**Calculated minimum direct gap, effective hole mass and mean nearest-neighbour distance for crystals that contain carbon**

This table gives computed minimum direct gap, effective hole mass and mean nearest-neighbour distance for 6 crystals that contain carbon. The calculations used MS2 as implemented in VASP. The mean atomic mass is not a computed result. It follows directly from the chemical formula.

| crystal | structure | minimum direct gap (eV) | hole mass (mₑ) | mean atomic mass (u) | mean nearest-neighbour distance (Å) |
|---|---|---|---|---|---|
| SiC | zinc blende | 4.868 | 0.50 | 20.05 | 1.885 |
| CaP2C | R-3m | 1.127 | 0.30 | 28.51 | 1.968 |
| Zr3Si5C8 | P-4 | 0.613 | 0.84 | 31.89 | 1.952 |
| Si5GeSnC5 | R3 | 2.550 | 0.61 | 32.65 | 1.944 |
| CaAs2C | R-3m | 0.921 | 0.25 | 50.48 | 2.084 |
| SnC | zinc blende | 0.707 | 0.15 | 65.36 | 2.183 |

Zr3Si5C8 has the largest effective hole mass in the table, at 0.84 mₑ. SnC has the smallest, at 0.15 mₑ. A larger effective hole mass usually goes with a smaller mean nearest-neighbour distance in this set. An exception appears for Zr3Si5C8 and SiC. Their effective hole masses are 0.84 mₑ and 0.50 mₑ, so the effective hole mass of Zr3Si5C8 is larger. Their mean nearest-neighbour distances are 1.952 Å and 1.885 Å, so the mean nearest-neighbour distance of Zr3Si5C8 is larger. The 3 crystals that contain silicon have a mean effective hole mass of 0.65 mₑ. The remaining crystals average 0.23 mₑ.